Calculations with SevenNet-l3i5 in SevenNet provided the maximum zone-centre phonon frequency without LO shift and shear modulus for the 15 crystals of space group R-3m that contain nitrogen in the following table.

| crystal | max. phonon at Γ, no LO shift (cm⁻¹) | shear modulus (GPa) |
|---|---|---|
| SiGe5N8 | 839 | 152 |
| ZrGe5N8 | 776 | 114 |
| Zr2V2C3N | 663 | 138 |
| MgGeN2 | 653 | 88 |
| Zr2Hf2C3N | 637 | 139 |
| NbCrN2 | 598 | 48 |
| VMnN2 | 586 | 91 |
| Y2ScInN4 | 586 | 95 |
| Zr2HfTi2N5 | 553 | 124 |
| Hf4TiN5 | 532 | 118 |
| ZrGeN2 | 476 | 26 |
| Zr4NbN5 | 470 | 114 |
| TiMoN2 | 468 | 69 |
| Mg2InN | 408 | 25 |
| InCd2N | 307 | 15 |

For maximum zone-centre phonon frequency without LO shift, the extremes are SiGe5N8 with 839 cm⁻¹ and InCd2N with 307 cm⁻¹. There is a tendency for the shear modulus to be higher where the maximum zone-centre phonon frequency without LO shift is higher. Compared with Zr4NbN5, NbCrN2 has the higher maximum zone-centre phonon frequency without LO shift (598 cm⁻¹ against 470 cm⁻¹), but its shear modulus, 48 GPa, is lower than the 114 GPa of Zr4NbN5. Likewise, the pair of MgGeN2 and Zr2HfTi2N5 does not follow the pattern, since MgGeN2 has the higher maximum zone-centre phonon frequency without LO shift (653 cm⁻¹ against 553 cm⁻¹) while its shear modulus (88 GPa) is lower than that of Zr2HfTi2N5 (124 GPa). With almost equal maximum zone-centre phonon frequency without LO shift, 476 cm⁻¹ for ZrGeN2 and 470 cm⁻¹ for Zr4NbN5, the two differ clearly in shear modulus: 26 GPa against 114 GPa. Averaged over the 3 crystals that contain indium, the maximum zone-centre phonon frequency without LO shift is 434 cm⁻¹, compared with 604 cm⁻¹ for the rest.